Computed electron affinity and minimum direct gap for films with (110) faces

The values below are calculated with MS2 in GPAW and cover the electron affinity and minimum direct gap of 11 films with (110) faces. A relaxation with PBEsol provides the crystal structures used here.

```
crystal        crystal structure                     film  electron affinity (eV)  minimum direct gap (eV)
AlIn2N3(110)                   –  11 Å, Al at the surface                     4.9                      0.5
GaP(110)             zinc blende                   11.5 Å                     4.3                      2.0
GaN(110)             zinc blende                    9.5 Å                     4.1                      1.9
GaAs(110)            zinc blende                   16.0 Å                     4.1                      1.2
ZnSe(110)            zinc blende                   17.9 Å                     3.8                      2.0
GaCuSe2(110)               I-42d                    4.0 Å                     3.5                      2.1
PbS(110)               rock salt                   12.5 Å                     3.5                      1.1
LiAgCl2(110)              P4/mmm                   10.7 Å                     3.3                      3.0
CsLi2Cl3(110)               Cmcm                    7.3 Å                     1.1                      6.1
CsCl(110)              rock salt                    7.3 Å                     1.0                      4.5
Cs2SiF6(110)               Fm-3m                   12.5 Å                     1.0                      7.1
```

The electron affinity and the minimum direct gap run in opposite directions, with a larger electron affinity generally going with a smaller minimum direct gap. GaP(110) departs from this trend: its electron affinity is larger than that of PbS(110) (4.3 eV against 3.5 eV), yet its minimum direct gap is larger (2.0 eV against 1.1 eV). The mean minimum direct gap is 5.9 eV among the 3 crystals that contain caesium and 1.7 eV among the others. The largest minimum direct gap belongs to Cs2SiF6(110), with 7.1 eV. At the other end, the minimum direct gap of AlIn2N3(110) is smallest, with 0.5 eV.